## Comparing band gap and lattice parameter c across crystals of space group Cc that contain selenium

For this part of the report we calculated the band gap and lattice parameter c of 6 crystals of space group Cc that contain selenium using LDA in VASP, and the results are collected in the table. The mean atomic mass in the table is not a calculated result, since it follows directly from the formula.

```
crystal   band gap (eV)  mean atomic mass (u)   c (Å)
Ga2Se3             0.91                  75.3  7.2715
ZnCd2Se3           0.63                  87.9  7.1627
BeCd2Se3           1.25                  78.5  6.8735
Zn3SeS2            1.80                  56.5  6.6043
MgCd2Se3           1.11                  81.0  7.3280
Li2SeO3            3.57                  23.5  5.9726
```

When we compare the band gap with the lattice parameter c, we see that a larger band gap usually comes with a smaller lattice parameter c. This does not hold for MgCd2Se3 and ZnCd2Se3, though: the band gap of MgCd2Se3 is larger (1.11 eV compared with 0.63 eV), yet its lattice parameter c is larger than that of ZnCd2Se3 (7.3280 Å compared with 7.1627 Å). MgCd2Se3 comes out with the largest lattice parameter c in the table, 7.3280 Å, while Li2SeO3 has the smallest, 5.9726 Å. With LDA, calculated band gaps tend to come out smaller than the measured values.